**The shear modulus, effective hole mass and longitudinal speed of sound of crystals of three elements**

Using GPAW and LDA, I worked out the shear modulus, effective hole mass and longitudinal speed of sound of 14 crystals of three elements. The results are gathered in the table.

```
crystal                    shear modulus (GPa)  hole mass (mₑ)  longitudinal speed of sound (km/s)
CsPbI3 (cubic perovskite)                    8            0.08                                2.47
Au4BrN (P-43m)                               1            0.33                                2.82
CaLiBi (half-Heusler)                       15            1.16                                3.25
HfPdPb (half-Heusler)                       57            0.43                                4.04
Ba2SnS3 (P-3m1)                             27            1.46                                4.37
TiCoBi (half-Heusler)                       64            0.67                                4.80
CaMgSe2 (P4/mmm)                            40            0.31                                5.26
LiYS2 (R-3m)                                35            0.83                                5.46
ZrRhAs (half-Heusler)                       65            0.37                                5.58
HfNiSi (half-Heusler)                       99            0.74                                5.68
PbTiO3 (cubic perovskite)                  105            0.40                                6.35
CaZn3O4 (Pm-3m)                             85            0.80                                6.92
TiCoP (half-Heusler)                       117            1.37                                7.88
Si3SnC4 (P-43m)                            153            0.59                                9.45
```

I see a general tendency for the longitudinal speed of sound to be higher when the shear modulus is higher. It is a tendency, not a law. The rule does not hold for HfPdPb compared with LiYS2. Its shear modulus is higher (57 GPa versus 35 GPa), but its longitudinal speed of sound is lower (4.04 km/s versus 5.46 km/s). Of all the crystals in the table, Si3SnC4 has the highest longitudinal speed of sound, 9.45 km/s. The lowest longitudinal speed of sound, 2.47 km/s, belongs to CsPbI3.